Below you will find 12 point defects in crystals that contain tin. Their density of states near the Fermi level and maximum shift of a host atom were calculated with LDA, and CP2K was the program used.

```
crystal     crystal structure                                                       defect  DOS within 0.4 eV of the Fermi level (states/eV per atom)  max. shift of a host atom (Å)
Si4Ge3Sn                 P3m1                  Si vacancy (next to 4 Si), cell of 31 atoms                                                       0.18                           1.88
Si5Ge3SnC3                 Cm                   C vacancy (next to 3 Si), cell of 23 atoms                                                       0.16                           0.73
Sn2Te2SeS                P3m1            Sn-on-Te antisite (site 2 of 2), cell of 24 atoms                                                       0.42                           0.25
TiSnTe4                  P2/m                          Ti-on-Sn antisite, cell of 24 atoms                                                       0.55                           0.24
Si5Ge2SnC4                 Cm                    C vacancy (site 2 of 4), cell of 23 atoms                                                       0.17                           0.21
Ag4SnBi                 F-43m                                 Ag vacancy, cell of 23 atoms                                                       0.34                           0.15
SiGe5Sn2                  R3m  Ge-on-Sn antisite (next to 1 Ge and 3 Sn), cell of 32 atoms                                                       0.10                           0.15
Ge3Sn                      Cm            Sn-on-Ge antisite (site 2 of 9), cell of 24 atoms                                                       0.08                           0.15
GeSnSe4                 P-3m1                          Ge-on-Sn antisite, cell of 36 atoms                                                       0.28                           0.13
SnGeSiC                  P3m1                          Sn-on-Ge antisite, cell of 36 atoms                                                       0.08                           0.13
SnTe2               CdI2 type                          Sn-on-Te antisite, cell of 27 atoms                                                       0.56                           0.07
SnO                    P4/nmm                                  O vacancy, cell of 31 atoms                                                       0.08                           0.03
```

- Among these crystals, the Si vacancy in Si4Ge3Sn has the largest maximum shift of a host atom (1.88 Å). The smallest value, 0.03 Å, is found for the O vacancy in SnO.
- Comparing density of states near the Fermi level and maximum shift of a host atom in this table, no clear relation between the two appears.
- Of the crystals listed, 5 contain silicon. Their mean maximum shift of a host atom is 0.62 Å, while the others have a mean of 0.15 Å.